**Computed in-plane Young's modulus and minimum direct gap across sheets that contain antimony**

The table below lists the in-plane Young's modulus and minimum direct gap of 8 sheets that contain antimony. All values were calculated with PBE in VASP 6.6.1.

```
crystal,in-plane Young's modulus (N/m),minimum direct gap (eV)
BSb,87.0,0.3
GeSb2Te2Se2,81.5,0.8
SnBiSbSe4,81.0,0.9
ScSnSbSe4,83.2,0.9
SnBiSbS4,86.1,1.0
PbSb2Te4,72.4,1.1
SbI3,10.7,2.4
BiSbI6,10.0,2.5
```

The minimum direct gap spans from 0.3 eV for BSb to 2.5 eV for BiSbI6. As a rule, where the minimum direct gap is larger, the in-plane Young's modulus is lower. SnBiSbS4 and GeSb2Te2Se2 go against this tendency: SnBiSbS4 has the larger minimum direct gap (1.0 eV against 0.8 eV), yet its in-plane Young's modulus is higher, 86.1 N/m against 81.5 N/m.